Crystals of three elements and their formation energy and band gap

So far, 8 crystals of three elements have been calculated with PBEsol in ABINIT 10.8.3, and their formation energy and band gap are listed in the table.

```
crystal  structure  formation energy (eV/atom)  band gap (eV)
NbWMo2     Heusler                       -0.11            0.0
LiCuO       I4/mmm                       -1.20            1.3
Nb6AlBi       Pm-3                       -0.09            0.0
BaTiS4        C2/c                       -1.35            1.2
LuYMg           C2                        0.07            0.0
Li3FeN2       Ibam                       -0.50            0.0
GaB2As3       P3m1                        0.06            0.0
MgSiAs2      I-42d                       -0.29            1.1
```

As a rule, a higher formation energy goes along with a smaller band gap in this table. Against this trend, LiCuO has a higher formation energy than BaTiS4 (-1.20 eV/atom and -1.35 eV/atom), but its band gap of 1.3 eV is larger than the 1.2 eV of BaTiS4. At 0.07 eV/atom, the formation energy of LuYMg is the highest in the set, while BaTiS4 comes lowest with -1.35 eV/atom.